**Density of states near the Fermi level, mean nearest-neighbour distance and density across a set of crystals of space group Fm-3m**

For 7 crystals of space group Fm-3m, the table gives the density of states near the Fermi level, mean nearest-neighbour distance and density obtained from AM05 calculations in SIESTA. The column of mean atomic mass needs no calculation, since it follows from the formula.

```
crystal     DOS within 0.2 eV of the Fermi level (states/eV per atom)  mean nearest-neighbour distance (Å)  mean atomic mass (u)  density (g/cm³)
Cs2MoBr6                                                         0.67                                 2.80                    93             4.64
AlAg3                                                            0.26                                 2.77                    88             8.87
LiPt7                                                            1.06                                 2.73                   172            19.73
Sr2FeWSe6                                                        0.78                                 2.66                    89             6.12
Sr2CrFeSe6                                                       0.94                                 2.63                    76             5.42
AlCu3                                                            0.26                                 2.50                    54             7.54
YH3                                                              0.10                                 2.21                    23             4.58
```

Of all entries, LiPt7 shows the highest density of states near the Fermi level and YH3 the lowest, with 1.06 states/eV per atom and 0.10 states/eV per atom respectively. In general, a higher density of states near the Fermi level goes with a higher mean atomic mass in this table. Compare Sr2CrFeSe6 and Cs2MoBr6. Although the density of states near the Fermi level of Sr2CrFeSe6 is higher (0.94 states/eV per atom against 0.67 states/eV per atom), its mean atomic mass (76 u) is lower than the 93 u of Cs2MoBr6.